For this exercise I calculated the formation energy, mean nearest-neighbour distance and density of 6 crystals that contain arsenic with MS-B86bl, running VASP 6.6.1, and collected the results in the table below. The mean atomic mass column is taken from the formula, not from the calculations.

| crystal | structure | formation energy (eV/atom) | mean nearest-neighbour distance (Å) | density (g/cm³) | mean atomic mass (u) |
|---|---|---|---|---|---|
| Ga2InBi2As | I-4m2 | −0.022 | 2.681 | 6.64 | 124.52 |
| InAs | wurtzite | −0.233 | 2.662 | 5.42 | 94.87 |
| SiPbAs2 | I-42d | 0.064 | 2.531 | 6.33 | 96.28 |
| SiSnAs2 | I-42d | 0.126 | 2.509 | 5.12 | 74.16 |
| AlIn3As3N | P3m1 | −0.047 | 2.421 | 5.26 | 76.28 |
| B2AsP | Cm | −0.257 | 1.994 | 4.14 | 31.88 |

Of all entries, Ga2InBi2As has the largest mean nearest-neighbour distance, at 2.681 Å, and B2AsP the smallest, at 1.994 Å. A larger mean nearest-neighbour distance tends to come with a higher density here, although the pattern is not strict. Compare InAs with SiPbAs2: with mean nearest-neighbour distance values of 2.662 Å and 2.531 Å, the mean nearest-neighbour distance of InAs is larger. Its density, however, is lower, at 5.42 g/cm³ against 6.33 g/cm³.